All of the numbers in the following table come from calculations with optPBE-vdW, run in VASP 6.6.1. They give the density and lattice parameter a of 8 crystals with the zinc-blende structure.

| crystal | density (g/cm³) | a (Å) |
|---|---|---|
| SiC | 3.1 | 4.3897 |
| BAs | 5.0 | 4.8403 |
| GaAs | 5.0 | 5.7752 |
| InP | 4.5 | 5.9814 |
| HgS | 7.0 | 6.0323 |
| GaSb | 5.2 | 6.2423 |
| HgSe | 7.4 | 6.3016 |
| HgTe | 7.3 | 6.6877 |

There is a clear trend between the lattice parameter a and the density. On the whole, the crystals with a larger lattice parameter a also show a higher density. We should not expect the rule to hold for every pair. For InP and BAs, the lattice parameter a values are 5.9814 Å and 4.8403 Å, so InP has the larger one, but the density values are 4.5 g/cm³ and 5.0 g/cm³, and the density of InP is lower. Looking only at the lattice parameter a, we could hardly tell GaSb (6.2423 Å) from HgSe (6.3016 Å). Their density, on the other hand, is clearly different, with 5.2 g/cm³ and 7.4 g/cm³.